## Band gaps across crystals that contain magnesium

The table lists band gaps for 7 crystals that contain magnesium, calculated with HSE06 in the unnamed code. All structures had been relaxed with r2SCAN before these calculations. The mean atomic mass column follows directly from each formula and was not calculated.

| crystal | structure | band gap (eV) | mean atomic mass (u) |
|---|---|---|---|
| Mg2VGaP4 | I-4 | 0.760 | 37 |
| MgCu2SnS4 | I-4 | 1.505 | 50 |
| Mg2GaIn3O8 | R-3m | 3.633 | 42 |
| MgAl2O4 | spinel | 7.180 | 20 |
| Mg2TiGeO6 | C2/m | 3.831 | 27 |
| Ba3MgO | Pm-3m | 0.000 | 90 |
| Mg5TeSe3S | Imm2 | 2.676 | 52 |

Of the crystals listed, MgAl2O4 has the largest band gap (7.180 eV) and Ba3MgO the smallest band gap (0.000 eV). The band gap and the mean atomic mass largely run against each other: a larger band gap usually comes with a lower mean atomic mass.

One exception is Mg5TeSe3S compared with Mg2VGaP4: its band gap is larger (2.676 eV against 0.760 eV), but its mean atomic mass is higher (52 u against 37 u). The mean band gap is 3.661 eV for the 4 crystals that contain oxygen and 1.647 eV for the remainder.